## Results for crystals of space group R-3m: net spin moments per atom

The net spin moments per atom of 15 crystals of space group R-3m were computed in FLEUR at the LDA (VWN) level and are listed here. Structures come from a prior relaxation with PBEsol. The mean atomic mass comes from the chemical formula, not from the calculations.

| crystal | net moment per atom (μB) | mean atomic mass (u) |
|---|---|---|
| MnPt | 1.895 | 125.01 |
| GdLuTe2 | 1.699 | 146.85 |
| FeCo | 1.560 | 57.39 |
| FePt | 1.556 | 125.46 |
| FeCoNi2 | 1.296 | 58.04 |
| Fe3Pb2 | 1.245 | 116.39 |
| ErNbC2 | 0.689 | 71.05 |
| NiPd | 0.485 | 82.56 |
| Co3PtSnS2 | 0.350 | 79.24 |
| Co3PtGeS2 | 0.270 | 72.66 |
| CoRu | 0.135 | 80.00 |
| CoGe | 0.000 | 65.78 |
| NiO | 0.000 | 37.35 |
| LiCuO2 | 0.000 | 25.62 |
| MgCuO2 | 0.000 | 29.96 |

Split by whether they contain oxygen, the crystals differ in mean net spin moment per atom: 0.000 μB for those 3, 0.932 μB for the others. In most pairs, the crystal with the higher mean atomic mass also has the larger net spin moment per atom. CoRu and FeCo run against this tendency: CoRu has the higher mean atomic mass (80.00 u against 57.39 u), yet its net spin moment per atom is smaller, 0.135 μB against 1.560 μB.